Calculations with the unnamed code at the r2SCAN+D3(BJ) level furnish the birefringence and density of the 8 crystals that contain oxygen collected in the following table. The column giving the mean atomic mass is derived from the formula, not from the calculations.

| crystal | birefringence, extraordinary less ordinary index | mean atomic mass (u) | density (g/cm³) |
|---|---|---|---|
| SiO2 (P4_12_12) | -0.0057 | 20 | 2.442 |
| Y2O3 (P-3m1) | -0.0490 | 45 | 5.595 |
| Zr3HfO8 (P-42m) | -0.1189 | 48 | 7.207 |
| SrO (rock salt) | 0.0000 | 52 | 5.070 |
| SrO (P6_3/mmc) | 0.0048 | 52 | 4.282 |
| BaSrZrPdO6 (F-43m) | 0.0000 | 52 | 6.493 |
| Ba2YSbO6 (Fm-3m) | 0.0000 | 58 | 6.495 |
| BaO (NiAs type) | 0.0464 | 77 | 6.272 |

In most cases, the crystal with the higher mean atomic mass of a given pair is also the one with the higher birefringence. The tendency does not hold for Zr3HfO8 and SiO2. Although the mean atomic mass of Zr3HfO8 is higher (48 u as against 20 u), its birefringence of -0.1189 is lower than the -0.0057 of SiO2.